Calculated surface energy and mean nearest-neighbour distance of films that contain antimony

Calculated surface energy and mean nearest-neighbour distance are tabulated for 16 films that contain antimony. Calculations were done with PET-OMat-S in UPET.

| crystal | crystal structure | film | surface energy (J/m²) | mean nearest-neighbour distance (Å) |
|---|---|---|---|---|
| GaAlSb2(010) | Cm | 5.6 Å | 0.166 | 2.8504 |
| CdSb(001) | Pbca | 13.1 Å | 0.234 | 2.8291 |
| BiSbTe2Se(010) | Cm | 6.4 Å | 0.261 | 2.7963 |
| GaIn2Sb3(11-20) | P3m1 | 6.8 Å | 0.369 | 2.7782 |
| Al2GaIn2Sb5(11-20) | R3m | 9.0 Å | 0.412 | 2.7366 |
| In5Sb3As2(11-20) | R3m | 4.5 Å | 0.305 | 2.7340 |
| BaCdSbF(100) | P4/nmm | 4.6 Å | 0.402 | 2.7092 |
| AlSb(10-10) | wurtzite | 15.2 Å | 0.480 | 2.6724 |
| NiPdBiSb(11-20) | P3m1 | 8.3 Å | 0.701 | 2.6000 |
| AlInSbAs(11-20) | R3m | 6.4 Å | 0.399 | 2.5950 |
| NiAuSb2(11-20) | P-3m1 | 8.4 Å | 0.632 | 2.5917 |
| FeSb2(110) | Pnnm | 8.6 Å | 0.870 | 2.5565 |
| Cu2Sb(100) | P4/nmm | 6.1 Å | 0.888 | 2.5472 |
| InNi2Sb(100) | Pmn2_1 | 5.7 Å | 1.046 | 2.5259 |
| TaFeSb(110) | half-Heusler | 10.4 Å | 1.849 | 2.5002 |
| CoSb2(001) | P2_1/c | 11.7 Å | 0.730 | 2.4962 |

A tendency is seen: as the mean nearest-neighbour distance rises, the surface energy mostly falls. Compare Al2GaIn2Sb5(11-20) (mean nearest-neighbour distance 2.7366 Å, surface energy 0.412 J/m²) with AlInSbAs(11-20) (mean nearest-neighbour distance 2.5950 Å, surface energy 0.399 J/m²). Al2GaIn2Sb5(11-20) has the larger mean nearest-neighbour distance, yet the higher surface energy. Similar mean nearest-neighbour distance does not imply similar surface energy, as shown by TaFeSb(110) (2.5002 Å, 1.849 J/m²) and CoSb2(001) (2.4962 Å, 0.730 J/m²).